Maximum zone-centre phonon frequency without LO shift and longitudinal speed of sound, calculated with PBEsol in VASP, for 12 crystals of space group P6_3/mmc. Values are below. The mean atomic mass column comes from the formula, not from the calculations.

| crystal | max. phonon at Γ, no LO shift (cm⁻¹) | mean atomic mass (u) | longitudinal speed of sound (km/s) |
|---|---|---|---|
| Ca | 156 | 40 | 4.2 |
| SrAuSb | 156 | 135 | 3.4 |
| LaZnPd2 | 193 | 104 | 4.0 |
| BaIn2P2 | 263 | 86 | 4.3 |
| SrCuN | 277 | 55 | 5.1 |
| Ti3Ga | 292 | 53 | 6.0 |
| LiAgGe | 360 | 62 | 3.9 |
| Li3As | 464 | 24 | 5.6 |
| Nb2Al3Pt | 535 | 77 | 6.3 |
| Nb2Al3Ni | 535 | 54 | 7.2 |
| Hf2InN | 547 | 121 | 4.8 |
| Zr2GaC | 579 | 66 | 6.3 |

Maximum zone-centre phonon frequency without LO shift and longitudinal speed of sound tend to rise together here. There are exceptions. Not all pairs follow. For LiAgGe, maximum zone-centre phonon frequency without LO shift is 360 cm⁻¹ and longitudinal speed of sound is 3.9 km/s. For BaIn2P2, maximum zone-centre phonon frequency without LO shift is 263 cm⁻¹ and longitudinal speed of sound is 4.3 km/s. So the higher maximum zone-centre phonon frequency without LO shift comes with the lower longitudinal speed of sound here. Hf2InN also goes against the trend when compared with Ti3Ga. Its maximum zone-centre phonon frequency without LO shift is higher (547 cm⁻¹ vs. 292 cm⁻¹). Yet its longitudinal speed of sound is lower (4.8 km/s vs. 6.0 km/s).